**Point defects in crystals that contain zinc: change in volume per atom, distance to the site's neighbours and gap between filled and empty levels**

10 point defects in crystals that contain zinc, each with its change in volume per atom, distance to the site's neighbours and gap between filled and empty levels. The numbers come from my r2SCAN calculations in the unnamed plane-wave code.

```
crystal	crystal structure	defect	change in volume (%)	mean distance to neighbours (Å)	gap between filled and empty levels (eV)
TiZnO3	R3c	Zr-doped, cell of 40 atoms	1.83	2.0216	3.320
ZnGa2O4	spinel	Cd-doped, cell of 56 atoms	1.32	2.1126	3.091
Zn3CdO4	P3m1	F-doped, cell of 48 atoms	1.12	2.2038	0.000
K2MgZnF6	Fm-3m	14.3% Tl	3.83	2.2745	0.547
Zn6TeSe3S2	P2	P-doped, cell of 24 atoms	-1.41	2.3484	0.000
Zn5CdTe6	Cm	As-doped, cell of 24 atoms	-2.27	2.4213	0.000
Zn3Cd2Se4S	R3m	Ga-doped, cell of 40 atoms	-0.23	2.4294	0.000
ZnCd2S3	Imm2	P-doped, cell of 30 atoms	0.24	2.4589	0.089
ZnSnP2	I-42d	12.5% Br	4.62	2.8365	0.301
ZnSb	Pbca	Te-doped, cell of 32 atoms	0.50	2.8569	0.000
```

3 crystals contain oxygen. Their gap between filled and empty levels averages 2.137 eV, against 0.134 eV for the remaining ones. The gap between filled and empty levels and the change in volume per atom tend to rise together in this table. Zr-doped TiZnO3 and ZnSnP2 with 12.5% Br go against this. Zr-doped TiZnO3 has the larger gap between filled and empty levels (3.320 eV against 0.301 eV), yet its change in volume per atom is smaller: 1.83 % against 4.62 %.